## Elastic constant C12, density of states near the Fermi level and density for a set of crystals of space group P-3m1

Calculations with r2SCAN in the unnamed code provided the elastic constant C12, density of states near the Fermi level and density of 11 crystals of space group P-3m1, which are summarized in the table below.

| crystal | C12 (GPa) | DOS within 0.2 eV of the Fermi level (states/eV per atom) | density (g/cm³) |
|---|---|---|---|
| Ta2NbGe3 | 89 | 0.6 | 10.39 |
| AlIn2Sb3 | 46 | 0.6 | 6.46 |
| W5Mo4 | 196 | 0.5 | 15.24 |
| LaCd2Ge2 | 41 | 0.5 | 6.75 |
| TaMo2C2N | 202 | 0.5 | 10.77 |
| Zr2BC | 120 | 0.4 | 6.15 |
| HfNb2CN2 | 135 | 0.4 | 9.92 |
| Ga3Ag2 | 84 | 0.3 | 7.55 |
| CuAgSn2 | 65 | 0.3 | 8.14 |
| HfTi2CN2 | 116 | 0.3 | 8.27 |
| Hf2NbCN2 | 145 | 0.3 | 11.69 |

The elastic constant C12 ranges from 41 GPa for LaCd2Ge2 to 202 GPa for TaMo2C2N. The density and the elastic constant C12 tend to rise together: a higher density usually comes with a higher elastic constant C12. An exception is found in CuAgSn2 and Zr2BC. The density is 8.14 g/cm³ for CuAgSn2 and 6.15 g/cm³ for Zr2BC, so CuAgSn2 has the higher density, while its elastic constant C12, 65 GPa, is lower than that of Zr2BC, 120 GPa. Not every crystal considered here is necessarily one that can be made. The calculations do not decide this, and some of the structures exist only on paper.